Listed below are the calculated maximum shift of a host atom and maximum gap near the Fermi level of 6 point defects in crystals that contain sulfur. The calculations were done with PBEsol in SIESTA 5.4.2.

```
crystal	crystal structure	defect	max. shift of a host atom (Å)	max. gap near the Fermi level (eV)
Cd5HgS6	P3m1	Hg-on-Cd antisite (site 4 of 5), cell of 36 atoms	0.0	0.813
Sb2S3	–	Sb-on-S antisite (3-fold site), sheet, cell of 30 atoms	0.1	0.777
Zn2Cd2SeS3	P3m1	Zn vacancy (next to 3 S and 1 Se), cell of 31 atoms	0.4	1.221
BiSbS3	C2	Sb-on-Bi antisite, cell of 30 atoms	0.4	0.786
Zn3SeS2	P3m1	Se vacancy, cell of 23 atoms	0.5	1.516
Zn3BeSeS3	R3m	S vacancy (next to 3 Be and 1 Zn), cell of 31 atoms	0.8	1.233
```

The maximum gap near the Fermi level ranges from 0.777 eV for the Sb-on-S antisite in Sb2S3 to 1.516 eV for the Se vacancy in Zn3SeS2. In most cases, a larger maximum shift of a host atom goes together with a larger maximum gap near the Fermi level. The trend does not hold for the Sb-on-S antisite in Sb2S3 and the Hg-on-Cd antisite in Cd5HgS6. Although the Sb-on-S antisite in Sb2S3 has the larger maximum shift of a host atom of the two (0.1 Å against 0.0 Å), its maximum gap near the Fermi level is smaller than that of the Hg-on-Cd antisite in Cd5HgS6 (0.777 eV against 0.813 eV). The mean maximum gap near the Fermi level is 1.323 eV for the 3 crystals that contain selenium and 0.792 eV for all other entries.